Quantum ESPRESSO was used with WC to calculate density of states near the Fermi level, degree of spin polarisation near the Fermi level and net spin moment per atom. The calculations cover 10 crystals that contain manganese. The table below gives the results. The mean atomic mass is fixed by the composition. The calculations play no part in it.

\begin{tabular}{lrrrrr}
\hline
crystal & structure & DOS within 0.2 eV of the Fermi level (states/eV per atom) & degree of spin polarisation (\%) & mean atomic mass (u) & net moment per atom (μB) \\
\hline
MnNi3 & Cu3Au type & 1.045 & 7.88 & 57.8 & 1.159 \\
MnNi2Sn & Heusler & 0.628 & 26.45 & 72.8 & 1.012 \\
MnCuSb & half-Heusler & 0.477 & 30.00 & 80.1 & 1.428 \\
MnCoNiRu & Pmmm & 1.345 & 37.68 & 68.4 & 0.602 \\
MnZn & CsCl type & 0.515 & 43.84 & 60.2 & 1.397 \\
MnPdSb & half-Heusler & 0.290 & 54.79 & 94.4 & 1.353 \\
MnNi & CsCl type & 0.759 & 66.25 & 56.8 & 2.161 \\
MnAl & CsCl type & 1.032 & 82.34 & 41.0 & 0.935 \\
MnNiSb & half-Heusler & 0.243 & 96.52 & 78.5 & 1.333 \\
MnCoRuSi & F-43m & 0.520 & 97.45 & 60.8 & 1.001 \\
\hline
\end{tabular}

The density of states near the Fermi level ranges from 0.243 states/eV per atom for MnNiSb to 1.345 states/eV per atom for MnCoNiRu. The density of states near the Fermi level and the mean atomic mass mostly move in opposite directions. Where the density of states near the Fermi level is higher, the mean atomic mass is usually lower. Compare MnCoNiRu with MnNi. The density of states near the Fermi level is 1.345 states/eV per atom for MnCoNiRu and 0.759 states/eV per atom for MnNi, so it is higher for MnCoNiRu. The mean atomic mass is 68.4 u for MnCoNiRu and 56.8 u for MnNi, which is higher for MnCoNiRu. A further exception concerns MnNi2Sn and MnZn. Of the two, MnNi2Sn has the higher density of states near the Fermi level: 0.628 states/eV per atom compared with 0.515 states/eV per atom. Yet the mean atomic mass of MnNi2Sn is higher than that of MnZn: 72.8 u compared with 60.2 u. Of the crystals in the table, 3 contain antimony. Their mean density of states near the Fermi level is 0.337 states/eV per atom. For the rest the mean is 0.835 states/eV per atom.